### Crystals of space group Cmmm that contain bromine: mean nearest-neighbour distance and lattice parameter b

The table holds calculated mean nearest-neighbour distance and lattice parameter b. It covers 6 crystals of space group Cmmm that contain bromine. The calculations used r2SCAN in GPAW. The mass column needs no calculation. The formula fixes it.

| crystal | mean nearest-neighbour distance (Å) | b (Å) | mean atomic mass (u) |
|---|---|---|---|
| Cs2PbPBr | 3.1156 | 11.724 | 116.78 |
| Ag2PbPBr | 2.5918 | 7.554 | 106.76 |
| Na2PbPBr | 2.8211 | 8.723 | 72.81 |
| K2PbPBr | 2.9828 | 10.091 | 79.25 |
| Rb2PbPBr | 3.0422 | 10.797 | 97.80 |
| CsAsBr4 | 2.7924 | 10.996 | 87.91 |

As a rule, the mean nearest-neighbour distance is larger where the lattice parameter b is larger. The rule is not strict. An exception: CsAsBr4 has a larger lattice parameter b than K2PbPBr (10.996 Å against 10.091 Å). Its mean nearest-neighbour distance is smaller all the same (2.7924 Å against 2.9828 Å).

The lattice parameter b increases step by step in Na2PbPBr 8.723 Å, K2PbPBr 10.091 Å, Rb2PbPBr 10.797 Å, Cs2PbPBr 11.724 Å. Only one element changes, down the group. The lattice parameter b ranges from 7.554 Å for Ag2PbPBr to 11.724 Å for Cs2PbPBr.